The table lists the mean nearest-neighbour distance and surface energy of 7 films with (110) faces. All values were calculated with SevenNet-0+D3(BJ) in SevenNet.

\begin{tabular}{lrrrr}
\hline
crystal & crystal structure & film & mean nearest-neighbour distance (Å) & surface energy (J/m²) \\
\hline
SiGeO4(110) & C222\_1 & 10.0 Å & 1.6628 & 1.21 \\
Ta2O5(110) & Cmmm & 3.7 Å & 1.8982 & 0.76 \\
LiCl(110) & rock salt & 14.6 Å & 2.4473 & 0.55 \\
MgSe(110) & zinc blende & 6.3 Å & 2.5141 & 0.72 \\
InP(110) & zinc blende & 10.5 Å & 2.5300 & 0.75 \\
Cs2TiBr2Cl4(110) & Imm2 & 6.0 Å & 2.6693 & 0.13 \\
Cs3I2Br(110) & P4/mmm & 12.5 Å & 3.8077 & 0.16 \\
\hline
\end{tabular}

The largest mean nearest-neighbour distance belongs to Cs3I2Br(110), at 3.8077 Å. The smallest mean nearest-neighbour distance belongs to SiGeO4(110), at 1.6628 Å. There is a negative tendency. Where the mean nearest-neighbour distance is larger, the surface energy is mostly lower. Not every pair fits. For InP(110) the mean nearest-neighbour distance is 2.5300 Å and the surface energy is 0.75 J/m². For LiCl(110) they are 2.4473 Å and 0.55 J/m². The surface energy of InP(110) is higher, although its mean nearest-neighbour distance is larger.